### Calculated bulk modulus and minimum optical phonon frequency for crystals of three elements

We ran PET-OMat-S calculations in UPET for 10 crystals of three elements. The table gives the resulting bulk modulus and minimum optical phonon frequency for each of them.

```
crystal   structure  bulk modulus (GPa)  min. optical phonon at Γ (cm⁻¹)
ZrSn3Se8       R-3m                31.9                               31
Ge3SnPb2      I-4m2                40.3                               35
GaCu6Bi       P-6m2                99.4                               59
ZrPtGe2      Pmc2_1               118.4                               64
Al2NiAu        P3m1               119.6                               78
TiAl2Ni      Pmc2_1               121.2                               91
TiAl2Ni      Pmn2_1               124.4                               99
WGeC2          P3m1               185.8                               94
Zr3Ti4N7       Immm               249.4                              109
Ta2Nb2C3     I4/mmm               265.9                              140
```

- Crystals with a higher minimum optical phonon frequency mostly have a higher bulk modulus as well.
- An exception: TiAl2Ni (Pmn2_1) has a minimum optical phonon frequency of 99 cm⁻¹ and WGeC2 one of 94 cm⁻¹, so the minimum optical phonon frequency of TiAl2Ni (Pmn2_1) is higher. Even so, the bulk modulus of TiAl2Ni (Pmn2_1) (124.4 GPa) is lower than that of WGeC2 (185.8 GPa).
- Of all crystals here, ZrSn3Se8 comes out with the lowest bulk modulus, 31.9 GPa. At the other end is Ta2Nb2C3, with 265.9 GPa.